**Computed degree of spin polarisation near the Fermi level and volume per atom for a set of crystals that contain cobalt**

Here the degree of spin polarisation near the Fermi level and volume per atom of 9 crystals that contain cobalt are shown. Each value was calculated in VASP 6.6.1, with PBEsol as the method.

```
crystal,structure,degree of spin polarisation (%),volume per atom (Å³)
Ti2Ta2Co5Ni,P4mm,7,12.665
CoWPb2O6,Fm-3m,99,12.380
CoNi3,Cu3Au type,80,10.387
MnCo,P4/mmm,28,10.096
CoPt,P4/mmm,62,12.909
Ba2Co2S2OF2,I4/mmm,43,16.835
Co2Ni4PdPt,Pmmm,76,11.619
Mn3Fe4Co,C2/m,47,10.801
Fe2Co5Pd3,P3m1,60,12.001
```

The largest volume per atom in the table is found for Ba2Co2S2OF2 (16.835 Å³), and the smallest volume per atom for MnCo (10.096 Å³). If the degree of spin polarisation near the Fermi level and the volume per atom of the crystals are compared, no clear pattern is found.